## Calculation of work function and mean nearest-neighbour distance for films with (111) faces that contain tin

For 10 films with (111) faces that contain tin, the work function and mean nearest-neighbour distance were calculated with PBE using VASP, and the values are given below.

```
crystal,crystal structure,film,work function (eV),mean nearest-neighbour distance (Å)
La3Sn(111),Cu3Au type,8.7 Å,2.994,3.42
LaSn3(111),Cu3Au type,5.6 Å,3.701,3.26
La2CeSn9(111),–,"8 Å, La at the surface",3.772,3.31
AgSn(111),–,"10 Å, Sn at the surface",3.815,2.93
Al3Sn2(111),–,"12 Å, Sn at the surface",3.861,2.86
CeY2Sn9(111),–,"8 Å, Y at the surface",3.946,3.25
Sn(111),fcc,11.2 Å,4.131,3.33
Ag2Sn(111),–,"8 Å, Ag at the surface",4.156,2.97
PtSn2(111),fluorite,7.6 Å,4.226,2.81
Pd3Sn(111),Cu3Au type,7.0 Å,4.694,2.82
```

The mean nearest-neighbour distance ranges from 2.81 Å for PtSn2(111) to 3.42 Å for La3Sn(111). Crystals with a larger work function tend to have a smaller mean nearest-neighbour distance. This tendency is not followed by Sn(111) and AgSn(111). Although Sn(111) has the larger work function (4.131 eV, compared with 3.815 eV for AgSn(111)), its mean nearest-neighbour distance of 3.33 Å is larger than the 2.93 Å of AgSn(111).